What follows are the calculated ionisation energy, electron affinity and minimum direct gap of 19 films with (11-20) faces that contain tellurium. The method was HSE06@PBE, and the program was GPAW 26.7.0. The geometries used here were relaxed in advance with PBE.

\begin{tabular}{lrrrrr}
\hline
crystal & crystal structure & film & ionisation energy (eV) & electron affinity (eV) & minimum direct gap (eV) \\
\hline
ZnTe(11-20) & wurtzite & 6.5 Å & 6.0 & 3.215 & 2.94 \\
Zn2CdTe3(11-20) & P3m1 & 4.5 Å & 5.9 & 3.029 & 2.90 \\
ZnBeTeS(11-20) & R3m & 7.8 Å & 5.8 & 3.031 & 2.89 \\
MgCd2Te3(11-20) & P3m1 & 4.7 Å & 6.0 & 3.154 & 2.88 \\
Cd2TeS(11-20) & – & 8 Å, Te at the surface & 6.2 & 3.665 & 2.56 \\
CdPbTeSe(11-20) & R3m & 6.5 Å & 5.4 & 3.150 & 2.41 \\
NaBiTe2(11-20) & R-3m & 4.5 Å & 5.2 & 3.065 & 2.28 \\
ZnCd2Te3(11-20) & P3m1 & 6.8 Å & 5.8 & 3.552 & 2.20 \\
CdTe(11-20) & wurtzite & 11.6 Å & 5.8 & 3.769 & 2.03 \\
BeCdHgTe3(11-20) & P3m1 & 8.9 Å & 5.6 & 3.743 & 1.87 \\
ZnCdTeSe(11-20) & R3m & 19.7 Å & 5.9 & 4.177 & 1.72 \\
SnPbTeSe(11-20) & R3m & 4.5 Å & 5.0 & 3.423 & 1.71 \\
HgCdTe2(11-20) & – & 7 Å, Te at the surface & 5.5 & 3.902 & 1.61 \\
Pb2TeSe(11-20) & R-3m & 9.0 Å & 5.1 & 3.603 & 1.52 \\
Pb3Te2Se(11-20) & P-3m1 & 9.1 Å & 5.1 & 3.678 & 1.45 \\
Ge2SnTeSe2(11-20) & P3m1 & 6.2 Å & 5.1 & 4.090 & 1.31 \\
GeSnTeSe(11-20) & R3m & 6.4 Å & 5.0 & 4.054 & 1.30 \\
GeSn2Te2Se(11-20) & P3m1 & 8.7 Å & 4.9 & 3.869 & 1.14 \\
Al2TeC(11-20) & R3m & 5.5 Å & 4.8 & 3.924 & 0.93 \\
\hline
\end{tabular}

Crystals with a larger minimum direct gap tend to have a smaller electron affinity. Compare ZnCdTeSe(11-20) with GeSn2Te2Se(11-20). The minimum direct gap is 1.72 eV for ZnCdTeSe(11-20) and 1.14 eV for GeSn2Te2Se(11-20). The electron affinity is 4.177 eV for ZnCdTeSe(11-20) and 3.869 eV for GeSn2Te2Se(11-20). So ZnCdTeSe(11-20) has the larger minimum direct gap but the larger electron affinity. The electron affinity spans a range from 3.029 eV for Zn2CdTe3(11-20) to 4.177 eV for ZnCdTeSe(11-20).